# Effective hole mass, effective electron mass and band gap of crystals that contain aluminium

The table lists effective hole mass, effective electron mass and band gap for 12 crystals that contain aluminium, calculated with LDA in GPAW 26.7.0. All structures had been relaxed with PBE before these calculations. The mean atomic mass is derived from the formula rather than computed. LDA usually gives band gaps smaller than those measured.

| crystal | hole mass (mₑ) | electron mass (mₑ) | band gap (eV) | mean atomic mass (u) |
|---|---|---|---|---|
| Al5GaAs5P (Pm) | 0.3 | 0.32 | 1.228 | 51 |
| Al2GaAs2P (P3m1) | 0.2 | 0.08 | 1.107 | 51 |
| AlBiO3 (R3c) | 1.9 | 0.41 | 2.757 | 57 |
| Al2Ga4As3P3 (Cm) | 0.2 | 0.15 | 1.005 | 54 |
| Li2AlGaO4 (C222_1) | 2.6 | 0.45 | 3.722 | 22 |
| Al4Sb2AsP (Fmm2) | 0.4 | 0.20 | 0.797 | 57 |
| Sc3AlO6 (Cm) | 2.5 | 1.57 | 3.582 | 26 |
| Al4Sb2AsP (Pm) | 0.3 | 0.29 | 0.674 | 57 |
| AlAgTe2 (I-42d) | 0.2 | 0.09 | 0.835 | 98 |
| Al5GaAsP5 (Pmm2) | 0.3 | 0.32 | 1.327 | 36 |
| Al3InAs2P2 (Pm) | 0.2 | 0.33 | 0.994 | 51 |
| AlGa5P6 (P3m1) | 0.2 | 0.16 | 1.245 | 47 |

In most cases, the effective hole mass increases as the effective electron mass does. An exception: the effective electron mass of Al3InAs2P2 is larger than that of Al4Sb2AsP (Fmm2) (0.33 mₑ against 0.20 mₑ), whereas its effective hole mass is smaller (0.2 mₑ against 0.4 mₑ). Of the crystals listed, 3 contain oxygen. Their mean effective electron mass is 0.81 mₑ, compared with 0.22 mₑ for the others. The largest effective electron mass is found for Sc3AlO6 and the smallest effective electron mass for Al2GaAs2P, at 1.57 mₑ and 0.08 mₑ.